**Fermi velocities of crystals that contain hafnium**

Below are Fermi velocities of 12 crystals that contain hafnium. None of the values is measured. They were computed in VASP 6.6.1 with r2SCAN. Structure relaxation used a different method: PBEsol. The formula determines the mean atomic mass. No calculation was involved.

| crystal | structure | mean atomic mass (u) | mean Fermi velocity (×10⁵ m/s) |
|---|---|---|---|
| HfInAu2 | Heusler | 172 | 8.53 |
| HfTiN2 | P4/mmm | 64 | 7.75 |
| HfTiCN | P4/mmm | 63 | 7.23 |
| HfNbC2 | R-3m | 74 | 6.80 |
| Hf2Au | I4/mmm | 185 | 5.48 |
| Hf2Ag | I4/mmm | 155 | 5.06 |
| HfWCN | P3m1 | 97 | 3.69 |
| HfMoCN | P3m1 | 75 | 3.65 |
| HfRuN2 | P-6m2 | 77 | 3.07 |
| HfVNi2 | P4/mmm | 87 | 2.69 |
| HfVN2 | Imm2 | 64 | 1.84 |
| HfCrN2 | P-6m2 | 65 | 1.66 |

At the top of the Fermi velocity range is HfInAu2, with 8.53 ×10⁵ m/s. At the bottom is HfCrN2, with 1.66 ×10⁵ m/s. The Fermi velocity and the mean atomic mass show no clear relation in this table.